We calculated the volume per atom and minimum optical phonon frequency of 8 crystals of space group P4/mmm with CHGNet 0.3.0, using the chgnet package, and the results are given below.

```json
[
  {"crystal": "La2YAlO6", "volume per atom (Å³)": 13.704, "min. optical phonon at Γ (cm⁻¹)": -267.6},
  {"crystal": "BaCaNb2O6", "volume per atom (Å³)": 13.891, "min. optical phonon at Γ (cm⁻¹)": -101.7},
  {"crystal": "W2MoO9", "volume per atom (Å³)": 14.361, "min. optical phonon at Γ (cm⁻¹)": -189.2},
  {"crystal": "BaSrZr2O6", "volume per atom (Å³)": 15.096, "min. optical phonon at Γ (cm⁻¹)": -97.4},
  {"crystal": "NaYAsBr", "volume per atom (Å³)": 25.412, "min. optical phonon at Γ (cm⁻¹)": 47.5},
  {"crystal": "AlBBi2O6", "volume per atom (Å³)": 10.217, "min. optical phonon at Γ (cm⁻¹)": -838.2},
  {"crystal": "KScSn2O6", "volume per atom (Å³)": 13.226, "min. optical phonon at Γ (cm⁻¹)": -179.7},
  {"crystal": "Eu2TeS", "volume per atom (Å³)": 30.888, "min. optical phonon at Γ (cm⁻¹)": 31.6}
]
```

At the top of the range in volume per atom stood Eu2TeS with 30.888 Å³, and at the bottom AlBBi2O6 with 10.217 Å³. Where the minimum optical phonon frequency was higher, the volume per atom was usually larger too. This did not hold for BaCaNb2O6 and W2MoO9. BaCaNb2O6 had a higher minimum optical phonon frequency (-101.7 cm⁻¹, against -189.2 cm⁻¹ for W2MoO9), and yet its volume per atom was smaller: 13.891 Å³ against 14.361 Å³.

In the phonon table, negative frequencies stood for imaginary ones, which meant that the structure was not stable in this form.